For 13 crystals that contain fluorine, the band gaps were calculated with r2SCAN, using VASP 6.6.1, and the results are collected in the following table. The geometries were taken from an earlier relaxation carried out with r2SCAN+D3(BJ). No calculation is needed for the mean atomic mass, which is determined by the formula of each crystal.

| crystal | structure | band gap (eV) | mean atomic mass (u) |
|---|---|---|---|
| AgF2 | Pbca | 0.00 | 49 |
| HgF | wurtzite | 0.00 | 110 |
| HgF | zinc blende | 0.00 | 110 |
| HgPbF6 | P4/mmm | 0.00 | 65 |
| TiCl2F2 | Cmmm | 1.50 | 31 |
| Na2CdCl2F2 | P4/mmm | 3.79 | 38 |
| SnF4 | C2/c | 4.01 | 39 |
| Cs2CdCl2F2 | P4/mmm | 4.07 | 70 |
| Rb2CdCl2F2 | P4/mmm | 4.08 | 56 |
| K2CdCl2F2 | P4/mmm | 4.11 | 43 |
| GeF4 | C2/c | 6.55 | 30 |
| SF6 | Im-3m | 7.04 | 21 |
| SiF4 | C2/c | 8.88 | 21 |

For SiF4 8.88 eV, GeF4 6.55 eV, SnF4 4.01 eV, the band gap is seen to fall with each step down the group of the element that is varied. As a rule, though not without exceptions, the band gap is smaller for those crystals whose mean atomic mass is higher. The trend does not hold for Rb2CdCl2F2 and TiCl2F2: although Rb2CdCl2F2 has the higher mean atomic mass of the two (56 u against 31 u), its band gap of 4.08 eV is larger than the 1.50 eV of TiCl2F2.